Calculated maximum atomic spin moment and gap between filled and empty levels for point defects in crystals that contain tellurium

The maximum atomic spin moment and gap between filled and empty levels shown here for 6 point defects in crystals that contain tellurium come from r2SCAN calculations run in GPAW.

| crystal | crystal structure | defect | max. spin moment of an atom (μB) | gap between filled and empty levels (eV) |
|---|---|---|---|---|
| AlGaTeS2 | Imm2 | Bi-doped, cell of 30 atoms | 0.3 | 1.1 |
| GaAgTe2 | I-42d | Ti-doped, cell of 32 atoms | 0.8 | 0.4 |
| MoTe2 | – | 12.5% As, sheet | 0.2 | 0.2 |
| Sb4Te3Se3 | – | Pb-doped, sheet, cell of 20 atoms | 0.1 | 0.0 |
| MgTe | wurtzite | Mg vacancy, cell of 35 atoms | 0.2 | 0.0 |
| PtTe2 | – | 12.5% P, sheet | 0.2 | 0.0 |

The table shows a tendency for a larger gap between filled and empty levels to go along with a larger maximum atomic spin moment. Against the tendency, Bi-doped AlGaTeS2 has a larger gap between filled and empty levels than Ti-doped GaAgTe2 (1.1 eV against 0.4 eV) and still a maximum atomic spin moment that is smaller, 0.3 μB against 0.8 μB.